For 6 crystals that contain bismuth, the mean nearest-neighbour distance and density were calculated with r2SCAN using GPAW 26.7.0. The results are collected in the following table. Unlike the other columns, the mean atomic mass is derived from the formula alone and was not calculated.

\begin{tabular}{lrrrr}
\hline
crystal & structure & mean nearest-neighbour distance (Å) & mean atomic mass (u) & density (g/cm³) \\
\hline
GaInBiAs & Pmm2 & 2.62 & 117.11 & 6.48 \\
LiLaBi2 & P4/nmm & 3.09 & 140.95 & 8.11 \\
Ag3Bi2SbS6 & P-3m1 & 2.79 & 87.97 & 6.66 \\
LuPtBi & half-Heusler & 2.87 & 193.01 & 13.23 \\
BiFeO3 & R3c & 2.02 & 62.56 & 8.30 \\
In2BiAs & P-4m2 & 2.74 & 128.39 & 6.45 \\
\hline
\end{tabular}

- Of the crystals in the table, LiLaBi2 has the largest mean nearest-neighbour distance at 3.09 Å, and BiFeO3 the smallest at 2.02 Å.
- Crystals with a higher mean atomic mass tend to have a larger mean nearest-neighbour distance as well, although the relation is not strict.
- Not every pair follows the trend, however. GaInBiAs has a higher mean atomic mass than Ag3Bi2SbS6, with 117.11 u compared with 87.97 u, but its mean nearest-neighbour distance of 2.62 Å is smaller than the 2.79 Å of Ag3Bi2SbS6.